Computed mean nearest-neighbour distance, density of states near the Fermi level and degree of spin polarisation near the Fermi level of crystals that contain strontium

For 15 crystals that contain strontium, the mean nearest-neighbour distance, density of states near the Fermi level and degree of spin polarisation near the Fermi level were obtained from PBEsol calculations carried out in the unnamed code, and the results are compiled below.

```
crystal             mean nearest-neighbour distance (Å)  DOS within 0.2 eV of the Fermi level (states/eV per atom)  degree of spin polarisation (%)
Sr2ZrRuO6 (P4/mmm)                               2.1503                                                      0.350                             4.06
SrMnOsO4 (I4mm)                                  1.9793                                                      0.391                             6.64
Sr2MgReS6 (I4/m)                                 2.4842                                                      0.507                             8.94
SrCaRu2O6 (I-42m)                                2.0648                                                      0.617                            19.98
Sr2MnO3 (Immm)                                   2.1128                                                      0.186                            21.94
Sr2AlFeO6 (P4/mmm)                               2.0177                                                      0.260                            22.13
Sr2VReS6 (Fm-3m)                                 2.5112                                                      0.525                            23.86
Sr2ScRuO6 (Fm-3m)                                2.1145                                                      0.326                            24.81
Sr2TiRuO6 (I4/m)                                 2.0827                                                      0.279                            53.86
SrTiBi2O6 (P4/mmm)                               2.3061                                                      0.360                            57.74
Sr2NbRuO6 (I4/m)                                 2.1088                                                      0.332                            72.49
Ba2SrRuO6 (R-3)                                  2.1147                                                      0.551                            89.99
Sr2RuGeO6 (I4/m)                                 2.0364                                                      0.424                            91.93
Sr2CrMoO6 (Fm-3m)                                2.0953                                                      0.177                            94.92
SrReTeO6 (P312)                                  2.0198                                                      0.429                            95.32
```

The degrees of spin polarisation near the Fermi level are not ordered in any evident manner by the mean nearest-neighbour distances. With 95.32 %, the degree of spin polarisation near the Fermi level of SrReTeO6 is the highest in the set. The lowest degree of spin polarisation near the Fermi level, 4.06 %, is calculated for Sr2ZrRuO6. Similar mean nearest-neighbour distances are obtained for Sr2MnO3 and Sr2NbRuO6 (2.1128 Å against 2.1088 Å), whereas their degrees of spin polarisation near the Fermi level are clearly distinct (21.94 % against 72.49 %).